### Crystals that contain rhenium: calculated density, mean nearest-neighbour distance, density of states near the Fermi level and formation energy

Here we compare 10 crystals that contain rhenium in terms of their density, mean nearest-neighbour distance, density of states near the Fermi level and formation energy. The values were computed with optB88-vdW, using SIESTA.

\begin{tabular}{lrrrr}
\hline
crystal & density (g/cm³) & mean nearest-neighbour distance (Å) & DOS within 0.2 eV of the Fermi level (states/eV per atom) & formation energy (eV/atom) \\
\hline
ReTcO6 (P4/mmm) & 5.9 & 1.8791 & 0.266 & -1.78 \\
PtReS4 (P2/m) & 7.5 & 2.4097 & 0.571 & -0.46 \\
TaReMoP3 (Amm2) & 10.2 & 2.4853 & 0.441 & -0.53 \\
PtReSe4 (P2/m) & 8.8 & 2.5523 & 0.669 & -0.10 \\
ZnNi2Re (Pmmm) & 12.3 & 2.5608 & 0.791 & -0.07 \\
ReSnSe4 (P2/m) & 7.0 & 2.5889 & 0.587 & -0.19 \\
VRe (CsCl type) & 14.0 & 2.6333 & 0.479 & -0.38 \\
ScTaV2Re2 (Imm2) & 12.0 & 2.7106 & 0.481 & -0.31 \\
PtReTe4 (P2/m) & 9.1 & 2.7296 & 0.681 & 0.08 \\
ReSnTe4 (P2/m) & 7.6 & 2.7785 & 0.653 & 0.08 \\
\hline
\end{tabular}

As a rule, crystals with a higher density of states near the Fermi level also tend to have a higher formation energy, though the tendency is not strict. Compare ZnNi2Re with ReSnTe4. Although ZnNi2Re has the higher density of states near the Fermi level (0.791 states/eV per atom versus 0.653 states/eV per atom), its formation energy of −0.07 eV/atom is lower than that of ReSnTe4, which is 0.08 eV/atom. Along PtReS4 −0.46 eV/atom, PtReSe4 −0.10 eV/atom, PtReTe4 0.08 eV/atom, in which one element descends its group of the periodic table, the formation energy goes up with every step.